Results for films that contain gallium: minimum direct gap, electron affinity and ionisation energy

This page collects calculated minimum direct gap, electron affinity and ionisation energy for 12 films that contain gallium. The calculations used HSE06@PBE as implemented in GPAW 26.7.0. All calculations start from structures relaxed with PBE.

| crystal | crystal structure | film | minimum direct gap (eV) | electron affinity (eV) | ionisation energy (eV) |
|---|---|---|---|---|---|
| Ga3InN4(010) | Cm | 8.3 Å | 2.10 | 4.290 | 6.392 |
| AlGaSbP(11-20) | – | 8 Å, Sb at the surface | 1.74 | 3.630 | 5.369 |
| Ga2Ge2O7(001) | C2/c | 13.9 Å | 4.47 | 4.293 | 8.737 |
| AlGa2As3(11-20) | P3m1 | 10.2 Å | 1.76 | 4.022 | 5.456 |
| Ga2InN3(100) | Cmc2_1 | 10.0 Å | 2.18 | 4.677 | 6.823 |
| Al2Ga3As3P2(100) | Imm2 | 4.0 Å | 2.57 | 3.417 | 5.984 |
| AlGa2Sb3(11-20) | P3m1 | 8.8 Å | 1.51 | 3.701 | 4.952 |
| Ga5Sb2As3(110) | – | 10 Å, Sb at the surface | 1.18 | 3.869 | 4.798 |
| GaAl3N4(010) | Cm | 6.3 Å | 3.73 | 3.021 | 6.750 |
| Al5GaN6(10-10) | P31m | 9.4 Å | 4.03 | 2.729 | 6.761 |
| GaAlN2(11-20) | R3m | 4.7 Å | 2.54 | 3.729 | 6.229 |
| Al2Ga2AsP3(010) | Cm | 9.8 Å | 2.50 | 3.704 | 5.947 |

Sorting by minimum direct gap roughly sorts by ionisation energy too: a larger minimum direct gap mostly goes with a higher ionisation energy. Compare Al2Ga3As3P2(100) and Ga2InN3(100): the minimum direct gap of Al2Ga3As3P2(100) is larger (2.57 eV against 2.18 eV), while its ionisation energy of 5.984 eV is lower than the 6.823 eV of Ga2InN3(100). Ga2Ge2O7(001) has the largest minimum direct gap, at 4.47 eV. Ga5Sb2As3(110) has the smallest, at 1.18 eV.